### Films that contain silicon: minimum direct gap and ionisation energy

The table below lists the minimum direct gap and ionisation energy of 6 films that contain silicon, all calculated with PBE+D4 in VASP. The crystal structures had already been relaxed with PBEsol before these calculations were done.

```
crystal          crystal structure              film  minimum direct gap (eV)  ionisation energy (eV)
SrCaSi(010)                   Pnma             9.8 Å                      0.4                     2.9
CaAl2Si2(11-20)              P-3m1             4.1 Å                      0.9                     4.4
SrAl2Si2(11-20)              P-3m1             4.2 Å                      0.9                     4.1
SiC(10-10)                  P6_3mc  10.7 Å, H-capped                      2.6                     5.0
Si2N2O(110)                 Cmc2_1             4.7 Å                      3.6                     6.8
SiO2(0001)                  P3_221             7.3 Å                      3.7                     8.5
```

The ionisation energy ranges from 2.9 eV for SrCaSi(010) up to 8.5 eV for SiO2(0001). Crystals whose minimum direct gap is larger mostly turn out to have a higher ionisation energy as well.